Below are 7 films that contain zinc with their minimum direct gap and electron affinity, each calculated with HSEsol using the unnamed code. The structures used here come from an earlier relaxation with PBE.

```
crystal           crystal structure    film  minimum direct gap (eV)  electron affinity (eV)
MgZn2CdO4(010)                 Amm2   8.0 Å                      0.6                   5.053
HgZnTe2(11-20)                  R3m  11.3 Å                      1.5                   4.092
ZnHg2SeS2(11-20)               P3m1   8.3 Å                      1.7                   4.515
ZnAlInO4(11-20)                 R3m   4.9 Å                      2.7                   4.054
ZnS(10-10)                   P6_3mc  13.3 Å                      2.9                   3.655
Zn2Cd3S5(010)                    Cm   6.0 Å                      2.9                   3.713
MgZn2O3(11-20)                 P3m1   6.5 Å                      3.4                   3.464
```

The electron affinity spans from 3.464 eV for MgZn2O3(11-20) to 5.053 eV for MgZn2CdO4(010). On the whole, a larger electron affinity goes with a smaller minimum direct gap, but not in every case. The trend does not hold for ZnHg2SeS2(11-20) and HgZnTe2(11-20). With 4.515 eV against 4.092 eV, ZnHg2SeS2(11-20) has the larger electron affinity, and still its minimum direct gap, at 1.7 eV, is larger than that of HgZnTe2(11-20), at 1.5 eV. A similar electron affinity does not mean a similar minimum direct gap. For HgZnTe2(11-20) and ZnAlInO4(11-20) the electron affinity is 4.092 eV and 4.054 eV, but the minimum direct gap is 1.5 eV and 2.7 eV.